**Crystals of space group Cm, calculated Debye temperature, longitudinal speed of sound and maximum zone-centre phonon frequency without LO shift**

Listed below are 11 crystals of space group Cm with their Debye temperature, longitudinal speed of sound and maximum zone-centre phonon frequency without LO shift, as computed with PET-MAD-S 1.6 in UPET.

```
crystal,elastic Debye temperature (K),longitudinal speed of sound (km/s),"max. phonon at Γ, no LO shift (cm⁻¹)"
Mg2Cd3Te4S,175.83,3.5,286.59
AlGaIn4Sb6,214.31,3.7,295.83
Mg2ZnCdS4,302.43,5.3,357.42
Ga4InP5,387.65,5.6,371.08
Al5Sb2As2P,349.59,5.4,402.64
HfW2MoSi5,416.40,5.7,406.87
Sc5InN6,552.21,7.5,639.99
Y3Sc3AlN7,691.60,8.0,645.30
Si4Ge4PbC,371.57,5.3,710.29
TiRuCN,588.07,7.1,768.96
Si3PbC4,668.32,7.7,856.13
```

Si3PbC4 has the highest maximum zone-centre phonon frequency without LO shift in the table, 856.13 cm⁻¹. The lowest value, 286.59 cm⁻¹, belongs to Mg2Cd3Te4S. The table shows a tendency for the Debye temperature to rise with the maximum zone-centre phonon frequency without LO shift.

Si4Ge4PbC and HfW2MoSi5 are one exception. Si4Ge4PbC has the higher maximum zone-centre phonon frequency without LO shift of the two, 710.29 cm⁻¹ compared with 406.87 cm⁻¹, while its Debye temperature, 371.57 K, is lower than that of HfW2MoSi5, 416.40 K. Averaged over the 3 crystals that contain carbon, the maximum zone-centre phonon frequency without LO shift is 778.46 cm⁻¹. Over the other crystals it is 425.71 cm⁻¹.